The table lists elastic constant C12 and mean nearest-neighbour distance for 12 crystals of three elements. All values were calculated with PET-OMat-S in UPET.

| crystal | structure | C12 (GPa) | mean nearest-neighbour distance (Å) |
|---|---|---|---|
| ReMoO6 | P4/mbm | 137.25 | 1.8935 |
| CaIr2O6 | P-31m | 114.03 | 2.0275 |
| ZrV2C3 | I4/mmm | 158.74 | 2.0601 |
| TiMoN2 | P-6m2 | 183.69 | 2.1546 |
| PtIr3Si4 | P4mm | 248.04 | 2.4223 |
| AlInAs2 | R3m | 35.42 | 2.5282 |
| Si5Ge2Sn5 | P3m1 | 23.83 | 2.5524 |
| GdMgCo4 | F-43m | 87.08 | 2.6200 |
| Ga4CuIr | I422 | 109.73 | 2.6208 |
| Sc2Ta2Al3 | P6/mmm | 61.45 | 2.7305 |
| AgPdSn | I4/mmm | 85.56 | 2.7868 |
| Mg4HgTe5 | I-4 | 25.81 | 2.8252 |

A higher elastic constant C12 tends to go with a smaller mean nearest-neighbour distance. This is a tendency, not a strict rule. Compare AgPdSn with Si5Ge2Sn5. The elastic constant C12 is 85.56 GPa for AgPdSn and 23.83 GPa for Si5Ge2Sn5. The mean nearest-neighbour distance is 2.7868 Å for AgPdSn and 2.5524 Å for Si5Ge2Sn5, so AgPdSn has the larger mean nearest-neighbour distance despite its higher elastic constant C12. PtIr3Si4 is another exception. It has the higher elastic constant C12 (248.04 GPa against 137.25 GPa for ReMoO6), but its mean nearest-neighbour distance is larger: 2.4223 Å against 1.8935 Å. For PtIr3Si4 the elastic constant C12 is 248.04 GPa, the highest value here. For Si5Ge2Sn5 it is 23.83 GPa, the lowest value. Of the crystals listed, 3 contain iridium. Their mean elastic constant C12 is 157.27 GPa, against 88.76 GPa for the others.